Crystals of space group P2/m: calculated lattice parameter b and minimum direct gap

For 7 crystals of space group P2/m, the lattice parameter b and minimum direct gap were calculated with vdW-DF-cx in SIESTA. The results are given in the following table.

| crystal | b (Å) | minimum direct gap (eV) |
|---|---|---|
| BiSbTe3 | 4.3423 | 0.2 |
| Pb8SeS7 | 4.2323 | 0.4 |
| SnSeS | 3.7963 | 0.7 |
| TaVO5 | 3.6657 | 1.0 |
| HfSeS | 3.6610 | 0.7 |
| ZrPtS4 | 3.6086 | 0.7 |
| HfPtS4 | 3.5900 | 0.8 |

A tendency is apparent: where the lattice parameter b is larger, the minimum direct gap is usually smaller. The tendency is not followed by TaVO5 and ZrPtS4. Here TaVO5 has the larger lattice parameter b, 3.6657 Å compared with 3.6086 Å, while its minimum direct gap of 1.0 eV is larger than the value of 0.7 eV for ZrPtS4.